Results for films that contain oxygen: ionisation energy, electron affinity and band gap

The values below are ionisation energy, electron affinity and band gap of 7 films that contain oxygen, computed with EV93 as implemented in VASP. A prior relaxation with HSE06 provided the crystal structures for these calculations.

```
crystal         crystal structure    film  ionisation energy (eV)  electron affinity (eV)  band gap (eV)
Li2O(001)                    Pnma   5.8 Å                    3.15                    1.19          1.954
SrO2(100)                    Cmcm   7.7 Å                    3.54                    1.63          1.917
Ba3Lu2O6(101)              I4/mmm   4.2 Å                    3.56                    1.67          1.891
GaBiO3(001)                  Pcca  19.8 Å                    4.23                    1.94          2.297
CoAs2O6(10-11)              P-31m   6.1 Å                    6.00                    4.93          1.067
NbGaO4(010)                  P2/c  11.1 Å                    6.74                    3.78          2.960
GeO2(10-11)                P3_121  10.3 Å                    6.99                    5.82          1.167
```

The electron affinity generally follows the ionisation energy: a higher ionisation energy mostly comes with a larger electron affinity. The tendency does not hold for NbGaO4(010) and CoAs2O6(10-11). With 6.74 eV against 6.00 eV, NbGaO4(010) leads in ionisation energy, while its electron affinity of 3.78 eV is smaller than the 4.93 eV of CoAs2O6(10-11). The ionisation energy ranges from 3.15 eV for Li2O(001) to 6.99 eV for GeO2(10-11).